This entry collects calculated values of the minimum optical phonon frequency and density for 9 crystals of space group Cm. All calculations were carried out in the unnamed code at the PBE level.

| crystal | min. optical phonon at Γ (cm⁻¹) | density (g/cm³) |
|---|---|---|
| YInB2N4 | 69.0 | 4.55 |
| GaIn3P4 | 53.3 | 4.47 |
| Zn6Al3GaO12 | 60.7 | 5.03 |
| YSc2Ga3N6 | -187.8 | 5.59 |
| SnPb4Te2Se3 | -30.6 | 7.54 |
| Ga3As2P | 65.4 | 4.75 |
| Tl3AsSe2S | 23.6 | 6.70 |
| SiC11 | 317.8 | 3.41 |
| Al5Sb2As2P | 61.0 | 3.66 |

Among the crystals listed, SnPb4Te2Se3 has the highest density, at 7.54 g/cm³, and SiC11 the lowest, at 3.41 g/cm³. The minimum optical phonon frequency and the density tend to move in opposite directions: where the minimum optical phonon frequency is higher, the density is mostly lower.

One departure from this pattern concerns YInB2N4 and Al5Sb2As2P. The minimum optical phonon frequency of YInB2N4 is higher (69.0 cm⁻¹ against 61.0 cm⁻¹), while its density is higher (4.55 g/cm³ against 3.66 g/cm³). Ga3As2P and GaIn3P4 likewise depart from the tendency: Ga3As2P has the higher minimum optical phonon frequency (65.4 cm⁻¹ against 53.3 cm⁻¹), but its density of 4.75 g/cm³ is higher than that of GaIn3P4, which is 4.47 g/cm³.

Where a phonon frequency in the table is negative, it should be read as imaginary. An imaginary frequency means that the structure, as given, is not stable.